# Crystals that contain niobium compared by volume per atom, density of states near the Fermi level, maximum zone-centre phonon frequency without LO shift and bulk modulus

Calculations with PBEsol, run in the unnamed plane-wave code, provide the volume per atom, density of states near the Fermi level, maximum zone-centre phonon frequency without LO shift and bulk modulus of the 9 crystals that contain niobium in the table below.

| crystal | structure | volume per atom (Å³) | DOS within 0.2 eV of the Fermi level (states/eV per atom) | max. phonon at Γ, no LO shift (cm⁻¹) | bulk modulus (GPa) |
|---|---|---|---|---|---|
| NbWMo2 | P4/mmm | 15.87 | 0.48 | 273.2 | 268 |
| SrCaNb2O6 | Fm-3m | 12.80 | 0.23 | 792.2 | 191 |
| HfTaNbRu3 | P4mm | 15.84 | 0.84 | 212.9 | 241 |
| NbIr2Mo5 | P-4m2 | 15.33 | 1.13 | 322.1 | 293 |
| Li4TiNb3 | Im-3m | 14.82 | 0.53 | 486.4 | 87 |
| Nb2Mo3N5 | P-6m2 | 10.20 | 0.39 | 606.7 | 361 |
| NbAlWC | P6_3mc | 13.65 | 0.40 | 675.1 | 206 |
| HfNbV2N4 | P-6m2 | 9.65 | 0.27 | 688.5 | 317 |
| TaNb3N4 | Imm2 | 10.44 | 0.20 | 663.9 | 347 |

The lowest maximum zone-centre phonon frequency without LO shift belongs to HfTaNbRu3 (212.9 cm⁻¹), the highest maximum zone-centre phonon frequency without LO shift to SrCaNb2O6 (792.2 cm⁻¹). In most cases, a crystal with a higher maximum zone-centre phonon frequency without LO shift shows a lower density of states near the Fermi level. The tendency does not hold for HfNbV2N4 and TaNb3N4. Although HfNbV2N4 has a higher maximum zone-centre phonon frequency without LO shift (688.5 cm⁻¹ against 663.9 cm⁻¹), its density of states near the Fermi level is higher than that of TaNb3N4 (0.27 states/eV per atom against 0.20 states/eV per atom). Splitting the table, we find a mean maximum zone-centre phonon frequency without LO shift of 653.0 cm⁻¹ for the 3 crystals that contain nitrogen and of 460.3 cm⁻¹ for all others.